## Volume per atom, elastic constant C11 and shear modulus in a set of crystals that contain oxygen

This table covers volume per atom, elastic constant C11 and shear modulus for 11 crystals that contain oxygen. The numbers come from calculations. They were run in MACE with MACE-MPA-0. Some crystals in this list exist only on paper. Whether the others can all be made is not shown by these calculations.

| crystal | structure | volume per atom (Å³) | C11 (GPa) | shear modulus (GPa) |
|---|---|---|---|---|
| LuTaPb2O6 | R3 | 15.6 | 186.6 | 36 |
| BaCaZr2O6 | Fm-3m | 14.9 | 305.9 | 84 |
| Ba2ZrTiO6 | P4/mmm | 14.2 | 282.2 | 91 |
| Ba2GaOsO6 | Fm-3m | 13.4 | 190.2 | 64 |
| Hf2GeO6 | P-3m1 | 10.4 | 362.9 | 95 |
| PbZrO3 | cubic perovskite | 14.9 | 296.2 | 74 |
| Ba2SrSn3O9 | P-3m1 | 14.4 | 245.9 | 83 |
| TiTaO4 | P-42_1m | 11.5 | 245.3 | 77 |
| La2ScGaO6 | Fm-3m | 12.7 | 305.5 | 43 |
| BeTeO4 | I-4 | 14.8 | 60.4 | 20 |
| Ca2AlAuO4 | P4/mmm | 13.0 | 223.7 | 48 |

Among these crystals, Hf2GeO6 has the highest shear modulus. BeTeO4 has the lowest one. Compare the shear modulus with the elastic constant C11. Crystals with a higher shear modulus mostly have a higher elastic constant C11 too. This is a tendency, not a rule. Not every pair fits. TiTaO4 has the higher shear modulus, 77 GPa compared with 43 GPa for La2ScGaO6. Its elastic constant C11, 245.3 GPa, is lower than the 305.5 GPa of La2ScGaO6. Ba2SrSn3O9 and PbZrO3 break the tendency too. Ba2SrSn3O9 has the higher shear modulus, with 83 GPa against 74 GPa. Yet its elastic constant C11 is lower. It is 245.9 GPa, against 296.2 GPa for PbZrO3. Group the crystals by whether they contain zirconium. The 3 that do average 83 GPa in shear modulus. The others average 58 GPa.